Listed are 10 crystals that contain thulium together with their density and volume per atom. The numbers come from calculations with PBE, run in VASP. The mean atomic mass in the table is taken from the formula, not from the calculations.

```
crystal                    density (g/cm³)  mean atomic mass (u)  volume per atom (Å³)
Li4TmGe (I4/mmm)                       2.8                    45                 26.45
TmZnS3 (cubic perovskite)              5.3                    66                 20.66
TmP2 (cubic Laves)                     7.2                    77                 17.76
TmH (Fd-3m)                            7.2                    85                 19.66
TmH (rock salt)                        9.9                    85                 14.23
TmO (CsCl type)                       12.5                    92                 12.31
KTmI4 (I4/mmm)                         2.7                   119                 72.53
TmNbTe3 (P4/mmm)                       6.7                   129                 31.73
TmI4 (P6/mmm)                          5.2                   135                 43.59
TmI4 (Fmmm)                            2.9                   135                 77.06
```

At 77.06 Å³, TmI4 (Fmmm) tops the table in volume per atom, while TmO sits at the bottom with 12.31 Å³. Looking down the table, you will see that a lower density mostly comes with a larger volume per atom, although not in every case. The trend does not hold for TmI4 (P6/mmm) compared with Li4TmGe. Although TmI4 (P6/mmm) has the larger volume per atom, 43.59 Å³ against 26.45 Å³, its density of 5.2 g/cm³ is higher than the 2.8 g/cm³ of Li4TmGe. The mean atomic mass of TmI4 (P6/mmm) is 135 u, that of Li4TmGe only 45 u. This is why TmI4 (P6/mmm) ends up denser although it has the larger volume per atom, since density is mass per atom over volume per atom. The 3 crystals that contain iodine have a mean volume per atom of 64.39 Å³. The others average 20.40 Å³.